For 9 films that contain nickel, the mean nearest-neighbour distance, surface energy, density of states near the Fermi level and work function have been calculated with PBEsol, using VASP. The results are collected in the table below.

| crystal | crystal structure | film | mean nearest-neighbour distance (Å) | surface energy (J/m²) | DOS within 0.2 eV of the Fermi level (states/eV per atom) | work function (eV) |
|---|---|---|---|---|---|---|
| Ni3S2(0001) | R32 | 11.7 Å | 2.1959 | 1.549 | 0.77 | 5.342 |
| Ni3Se4(001) | C2/m | 10.5 Å | 2.3045 | 1.035 | 0.68 | 5.184 |
| CoNiPt(11-20) | P3m1 | 6.5 Å | 2.3978 | 2.374 | 1.22 | 4.847 |
| ZrVNi4(100) | C2/m | 15.5 Å | 2.4590 | 2.376 | 0.74 | 4.822 |
| Co2NiSi6(11-20) | P-3m1 | 3.8 Å | 2.2750 | 1.778 | 0.49 | 4.778 |
| InNi2Sb(100) | Pmn2_1 | 5.7 Å | 2.5283 | 1.291 | 0.61 | 4.603 |
| NiW(110) | P4/mmm | 9.4 Å | 2.5482 | 3.103 | 0.91 | 4.483 |
| FeCoNi(100) | I4mm | 6.1 Å | 2.3710 | 2.750 | 1.03 | 4.462 |
| Al5Ni(001) | P2/m | 6.6 Å | 2.6488 | 1.019 | 0.50 | 4.148 |

Where the work function is larger, the mean nearest-neighbour distance is usually smaller. This does not hold for CoNiPt(11-20) and Co2NiSi6(11-20). The work function is 4.847 eV for CoNiPt(11-20) and 4.778 eV for Co2NiSi6(11-20), while the mean nearest-neighbour distance is 2.3978 Å and 2.2750 Å, so the mean nearest-neighbour distance of CoNiPt(11-20) is larger.